**Results for minimum direct gap and surface energy relative to the bulk and H2 of films that contain silicon**

For 12 films that contain silicon, the minimum direct gap and surface energy relative to the bulk and H2 were calculated with PBEsol using GPAW 26.7.0, and the values are given below.

```
crystal	crystal structure	film	minimum direct gap (eV)	surface energy against bulk and H2 (J/m²)
SiGe3(100)	P-4m2	5.9 Å, H-capped	1.37	0.31
SiSn3(11-20)	P3m1	8.8 Å, H-capped	1.29	0.33
SiSn(010)	Amm2	16.9 Å, H-capped	0.70	0.36
SiC(10-10)	P6_3mc	10.7 Å, H-capped	2.45	-0.02
Si3Ge2C(100)	I-4m2	7.3 Å, H-capped	0.35	-0.20
Si3Ge(010)	Cc	10.0 Å, H-capped	0.15	0.20
SiGeSn(110)	C2/m	7.9 Å, H-capped	2.04	0.43
GeSiC2(100)	P-4m2	4.7 Å, H-capped	2.77	-0.20
Si2Sn(010)	Imm2	12.3 Å, H-capped	0.53	0.32
Si5Sn(010)	Imm2	5.9 Å, H-capped	1.05	0.18
SiGe2Sn(010)	Fmm2	4.9 Å, H-capped	1.76	0.45
Si2Ge(11-20)	P3m1	3.9 Å, H-capped	2.05	0.22
```

No consistent trend of the minimum direct gap with the surface energy relative to the bulk and H2 could be identified in the table. The minimum direct gap ranges from 0.15 eV for Si3Ge(010) to 2.77 eV for GeSiC2(100).